The table lists the density and volume per atom of 9 crystals of space group Pmma, calculated with LDA in CP2K 2026.2.

| crystal | density (g/cm³) | volume per atom (Å³) |
|---|---|---|
| CoNiP2 | 6.44 | 11.58 |
| Se | 6.09 | 21.52 |
| GeSn | 5.83 | 27.26 |
| SiSn | 4.75 | 25.64 |
| AlBSb2 | 4.71 | 24.82 |
| VMoS4 | 4.66 | 16.34 |
| InAlN2 | 4.36 | 16.17 |
| GaAlN2 | 3.51 | 14.74 |
| MgAl | 2.27 | 18.74 |

CoNiP2 marks the lower end of the volume per atom values with 11.58 Å³, and GeSn the upper end with 27.26 Å³. The volume per atom does not follow the density in any clear way here. The density depends on two quantities only: the mean atomic mass and the volume per atom. Their quotient, in u per Å³, times 1.6605 yields g/cm³. A close match in density (4.71 g/cm³ for AlBSb2, 4.66 g/cm³ for VMoS4) comes with a clear difference in volume per atom (24.82 Å³ for AlBSb2, 16.34 Å³ for VMoS4).